# Calculated minimum optical phonon frequency and mean nearest-neighbour distance of crystals of space group Fm-3m

The table lists the calculated minimum optical phonon frequency and mean nearest-neighbour distance of 6 crystals of space group Fm-3m, obtained at the MACE-MPA-0 level with MACE. The mean atomic mass in the table was not a result of the calculations. It followed directly from the chemical formula.

| crystal | min. optical phonon at Γ (cm⁻¹) | mean atomic mass (u) | mean nearest-neighbour distance (Å) |
|---|---|---|---|
| Li3Bi | 173 | 57.4 | 2.911 |
| SrIrPb2O6 | -194 | 79.0 | 2.194 |
| Ca2TiTaO6 | -198 | 40.5 | 2.138 |
| NaTiTa2O6 | -202 | 52.9 | 2.159 |
| Ca2CuOsO6 | -240 | 43.0 | 2.102 |
| ScZn2SbO6 | -327 | 39.3 | 2.134 |

The highest minimum optical phonon frequency belonged to Li3Bi (173 cm⁻¹), the lowest to ScZn2SbO6 (-327 cm⁻¹). Broadly, the crystals with the larger mean nearest-neighbour distances were also those with the higher minimum optical phonon frequencies. Not every pair followed this tendency. NaTiTa2O6 had the larger mean nearest-neighbour distance (2.159 Å against 2.138 Å for Ca2TiTaO6), yet its minimum optical phonon frequency was lower: -202 cm⁻¹ against -198 cm⁻¹.

Where the table listed a negative phonon frequency, it was recording an imaginary one. Any imaginary frequency meant that the structure, as arranged here, was not stable.